For 6 crystals of space group I-42m, minimum direct gaps were computed using LDA in SIESTA, and the results are collected below. Before these calculations, all structures had been relaxed using r2SCAN. Mean atomic mass follows from the chemical formula alone and is given for comparison.

| crystal | mean atomic mass (u) | minimum direct gap (eV) |
|---|---|---|
| CaLi2SiO4 | 18.25 | 5.913 |
| KNa2AsO4 | 28.00 | 3.808 |
| Na3BiO4 | 42.74 | 1.609 |
| TaCu3Se4 | 85.93 | 0.613 |
| NbCu3Se4 | 74.93 | 0.405 |
| ZnAg2SnS4 | 66.01 | 0.251 |

At 5.913 eV, the minimum direct gap of CaLi2SiO4 is the largest in the set, while ZnAg2SnS4 sits at the bottom with 0.251 eV. Crystals with a higher mean atomic mass mostly have a smaller minimum direct gap, though not in every case. Not every pair fits. TaCu3Se4 has 85.93 u for the mean atomic mass and ZnAg2SnS4 has 66.01 u, but the minimum direct gap of TaCu3Se4 (0.613 eV) is larger than that of ZnAg2SnS4 (0.251 eV).